Calculations with PBEsol in SIESTA 5.4.2 were carried out for 7 crystals of space group Pmm2. The table gives the resulting mean nearest-neighbour distance and density. The column for mean atomic mass requires no calculation of the kind described above. It is determined by the formula.

```
crystal      mean atomic mass (u)  mean nearest-neighbour distance (Å)  density (g/cm³)
Zn3Pt3As2                  116.40                               2.6227            12.62
LaPt2GeAs                  135.32                               2.6636            11.58
CoRu                        80.00                               2.4873            11.25
CuPd3Sn2Bi2                129.77                               2.7276            10.32
ZnSnBiP                    106.01                               2.5383             6.20
ZnSnSbP                     84.21                               2.5105             5.18
ZnSnAsP                     72.50                               2.4466             4.99
```

A higher mean atomic mass generally goes together with a larger mean nearest-neighbour distance in this table. The tendency does not hold for LaPt2GeAs and CuPd3Sn2Bi2. Although the mean atomic mass of LaPt2GeAs is higher (135.32 u, compared with 129.77 u), its mean nearest-neighbour distance of 2.6636 Å is smaller than the 2.7276 Å of CuPd3Sn2Bi2. The mean nearest-neighbour distance increases monotonically in the series ZnSnAsP 2.4466 Å, ZnSnSbP 2.5105 Å, ZnSnBiP 2.5383 Å, in which one element descends through its group. CuPd3Sn2Bi2 shows the largest mean nearest-neighbour distance, 2.7276 Å, whereas ZnSnAsP shows the smallest, 2.4466 Å.